Computed volume per atom and formation energy for crystals of space group Imm2

The table holds 11 crystals of space group Imm2. It lists their volume per atom and formation energy. Quantum ESPRESSO was used to compute these with PBEsol. The column for mean atomic mass needs no calculation. It follows directly from the formula.

```json
[
  {"crystal": "CaMgCuO3", "mean atomic mass (u)": 29, "volume per atom (Å³)": 11.11, "formation energy (eV/atom)": -2.0111},
  {"crystal": "Al3AsPN", "mean atomic mass (u)": 33, "volume per atom (Å³)": 17.05, "formation energy (eV/atom)": -0.5745},
  {"crystal": "Zr2VCN2", "mean atomic mass (u)": 46, "volume per atom (Å³)": 11.05, "formation energy (eV/atom)": -1.3375},
  {"crystal": "Nb5V2C3N4", "mean atomic mass (u)": 47, "volume per atom (Å³)": 10.18, "formation energy (eV/atom)": -0.9217},
  {"crystal": "NbSi2Ge2C", "mean atomic mass (u)": 51, "volume per atom (Å³)": 17.51, "formation energy (eV/atom)": 0.2454},
  {"crystal": "Si2Ge2PbC", "mean atomic mass (u)": 70, "volume per atom (Å³)": 20.89, "formation energy (eV/atom)": 0.4364},
  {"crystal": "Zn3Hg2SeS4", "mean atomic mass (u)": 80, "volume per atom (Å³)": 22.09, "formation energy (eV/atom)": -0.5295},
  {"crystal": "Cd2WC2", "mean atomic mass (u)": 87, "volume per atom (Å³)": 18.19, "formation energy (eV/atom)": 1.0482},
  {"crystal": "AlGaInSb3", "mean atomic mass (u)": 96, "volume per atom (Å³)": 30.60, "formation energy (eV/atom)": -0.0881},
  {"crystal": "GaIn4Bi2P3", "mean atomic mass (u)": 104, "volume per atom (Å³)": 28.82, "formation energy (eV/atom)": -0.0442},
  {"crystal": "Ag4Au4Sn", "mean atomic mass (u)": 149, "volume per atom (Å³)": 17.40, "formation energy (eV/atom)": -0.0625}
]
```

The volume per atom ranges from 10.18 Å³ to 30.60 Å³. The low end is Nb5V2C3N4. The high end is AlGaInSb3. Crystals with a higher mean atomic mass mostly have a larger volume per atom as well. This is a tendency, not a strict rule. Compare Ag4Au4Sn with Zn3Hg2SeS4. The mean atomic mass is higher for Ag4Au4Sn, at 149 u against 80 u. The volume per atom of Ag4Au4Sn, 17.40 Å³, is nevertheless smaller than that of Zn3Hg2SeS4, 22.09 Å³. The 3 crystals that contain nitrogen have a mean volume per atom of 12.76 Å³. The remaining crystals average 20.83 Å³.